**Crystals of space group I4/mmm that contain gold: density of states near the Fermi level, density, Fermi velocity and lattice parameter a**

For 11 crystals of space group I4/mmm that contain gold, we calculated density of states near the Fermi level, density, Fermi velocity and lattice parameter a with PBE, using GPAW 26.7.0. The results are given in the following table.

\begin{tabular}{lrrrr}
\hline
crystal & DOS within 0.2 eV of the Fermi level (states/eV per atom) & density (g/cm³) & mean Fermi velocity (×10⁵ m/s) & a (Å) \\
\hline
TiAu2 & 0.585 & 14.1 & 2.34 & 3.469 \\
ZrAu2 & 0.587 & 14.0 & 2.38 & 3.600 \\
HfAu2 & 0.516 & 16.8 & 3.12 & 3.582 \\
Zr2Au & 0.522 & 9.9 & 4.19 & 3.305 \\
Hf2Au & 0.361 & 14.8 & 4.86 & 3.253 \\
ScAu2 & 0.366 & 12.9 & 5.69 & 3.572 \\
YAu2 & 0.375 & 12.5 & 6.32 & 3.752 \\
LuAu2 & 0.328 & 15.4 & 7.25 & 3.693 \\
Au2Pd & 0.404 & 16.1 & 7.81 & 2.950 \\
LiAu3 & 0.241 & 14.5 & 10.66 & 4.027 \\
BeAu2 & 0.251 & 15.1 & 10.97 & 2.922 \\
\hline
\end{tabular}

There is a general tendency for the density of states near the Fermi level to be lower in crystals whose Fermi velocity is higher. Not every pair follows the rule. For Au2Pd the Fermi velocity is 7.81 ×10⁵ m/s and for Hf2Au it is 4.86 ×10⁵ m/s, yet the density of states near the Fermi level of Au2Pd (0.404 states/eV per atom) is higher than that of Hf2Au (0.361 states/eV per atom). At the upper end of the Fermi velocity column stands BeAu2 with 10.97 ×10⁵ m/s. At the lower end stands TiAu2 with 2.34 ×10⁵ m/s. Each step down the group in the series TiAu2 2.34 ×10⁵ m/s, ZrAu2 2.38 ×10⁵ m/s, HfAu2 3.12 ×10⁵ m/s brings a higher value of the Fermi velocity.